### Minimum direct gaps across crystals that contain oxygen

For 8 crystals that contain oxygen we calculated the minimum direct gaps with revPBE in FLEUR MaX-R8.1, and the results are gathered in the table below. These calculations start from structures that had already been relaxed with PBE. Unlike the other columns, the mean atomic mass comes straight from the formula rather than from the calculations.

| crystal | structure | minimum direct gap (eV) | mean atomic mass (u) |
|---|---|---|---|
| CaZrO3 | cubic perovskite | 3.67 | 35.86 |
| SrZrO3 | cubic perovskite | 3.66 | 45.37 |
| La2LuYO6 | P3m1 | 3.57 | 63.77 |
| BaZrO3 | cubic perovskite | 3.42 | 55.31 |
| CaSnO3 | cubic perovskite | 2.39 | 41.36 |
| Ba2ZrTiO6 | P4/mmm | 2.33 | 50.97 |
| LuNbO4 | P-4m2 | 2.02 | 55.31 |
| Mg3HgO4 | Cmmm | 1.10 | 42.19 |

We could not find any clear connection between the minimum direct gap and the mean atomic mass in these crystals. Of all the crystals in the table, CaZrO3 has the largest minimum direct gap at 3.67 eV, while Mg3HgO4 has the smallest at 1.10 eV. A clean trend appears in the series CaZrO3 3.67 eV, SrZrO3 3.66 eV, BaZrO3 3.42 eV: as one element is exchanged for the next one down its group, the minimum direct gap goes down at each step.